The table below lists 12 crystals of three elements with their density, Young's modulus and static permittivity. All values were calculated with PBEsol in the unnamed code.

| crystal | structure | density (g/cm³) | Young's modulus (GPa) | static relative permittivity |
|---|---|---|---|---|
| Al6AsP5 | P3m1 | 2.601 | 114 | 10.7 |
| Sc5AlN6 | P-6m2 | 3.676 | 193 | 26.2 |
| Zn3CdS4 | P-43m | 4.425 | 76 | 9.3 |
| HfSiS4 | I4_1/amd | 4.530 | 117 | 14.8 |
| La2Si2O7 | P2_1/m | 4.605 | 110 | 11.1 |
| Cs2PtI4 | P4/mmm | 4.729 | 12 | 5.7 |
| ScSbO3 | R3m | 4.914 | 91 | 13.0 |
| Li3BiSe3 | R3c | 5.072 | 35 | 13.6 |
| ScGaO3 | R3c | 5.108 | 205 | 18.1 |
| TaV3O10 | P1 | 5.478 | 166 | 37.8 |
| HfSi5N8 | R-3m | 5.575 | 460 | 21.9 |
| CaPb3F8 | Pm-3m | 6.985 | 73 | 20.5 |

In most cases, the crystal with the higher Young's modulus also has the higher static permittivity. An exception: Al6AsP5 has a Young's modulus of 114 GPa and CaPb3F8 one of 73 GPa, so the Young's modulus of Al6AsP5 is higher. Even so, the static permittivity of Al6AsP5 (10.7) is lower than that of CaPb3F8 (20.5). The 3 crystals that contain silicon have a mean Young's modulus of 229 GPa, while the others average 107 GPa. HfSi5N8 has the highest Young's modulus of all entries (460 GPa), while Cs2PtI4 has the lowest (12 GPa).